For 8 crystals of space group P4_2/mnm, the heat capacity at 300 K, Grüneisen parameter and maximum zone-centre phonon frequency without LO shift were calculated with PET-OMAD-S in UPET. The results follow.

```
crystal	isobaric heat capacity at 300 K (J/(K·mol of atoms))	Grüneisen parameter at 300 K	max. phonon at Γ, no LO shift (cm⁻¹)
CdO	21.4	0.028	476
AlAs	22.2	0.396	370
InP	22.7	0.441	338
MgO	18.5	0.589	591
AlN	15.5	0.733	794
GaN	18.1	0.819	716
BeO	13.3	0.862	963
GaP	22.2	0.933	383
```

The maximum zone-centre phonon frequency without LO shift and the heat capacity at 300 K broadly move in opposite directions across the table. BeO shows the highest maximum zone-centre phonon frequency without LO shift of the set, 963 cm⁻¹, and InP the lowest, 338 cm⁻¹.